We calculate the distance to the site's neighbours and change in volume per atom of 13 point defects in crystals that contain silicon with PET-OMat-S in UPET, and the table below gives the results.

| crystal | crystal structure | defect | mean distance to neighbours (Å) | change in volume (%) |
|---|---|---|---|---|
| WSi2 | P6_222 | V-doped, cell of 27 atoms | 2.60 | -0.711 |
| Si | diamond | Al-doped, cell of 54 atoms | 2.42 | 0.679 |
| Si2Ge2SnC | P3m1 | 5.56% B, −2% biaxial strain in the (0001) plane | 1.63 | -0.607 |
| Si5Sn3 | R3m | P-doped, +1.6% biaxial strain in the (0001) plane, cell of 32 atoms | 2.47 | -0.458 |
| ZrSiS | P4/nmm | 12.5% Ga | 2.69 | 0.508 |
| ZnCu2SiS4 | Pmn2_1 | Se-doped, cell of 32 atoms | 2.40 | 1.095 |
| Si6GeC5 | Cm | 8.33% Sb | 2.17 | 4.024 |
| TaSi5C6 | P3m1 | N-doped, cell of 48 atoms | 1.94 | -0.553 |
| CdSiP2 | I-42d | Bi-doped, cell of 40 atoms | 2.80 | 1.402 |
| Ta2SiGe | Pmm2 | Ga-doped, cell of 32 atoms | 2.91 | 0.196 |
| Si4Ge | Imm2 | Bi-doped, cell of 30 atoms | 2.67 | 2.204 |
| PdPt3Si2 | C222 | 12.5% As | 2.56 | 1.632 |
| Si5SnC6 | P3m1 | 16.7% P | 2.19 | 24.099 |

Of all entries, Ga-doped Ta2SiGe shows the largest distance to the site's neighbours (2.91 Å) and Si2Ge2SnC with 5.56% B the smallest distance to the site's neighbours (1.63 Å). Sorting by change in volume per atom leaves the distance to the site's neighbours without a clear pattern. Averaged over the 4 crystals that contain carbon, the distance to the site's neighbours is 1.98 Å, against 2.61 Å for the remaining crystals.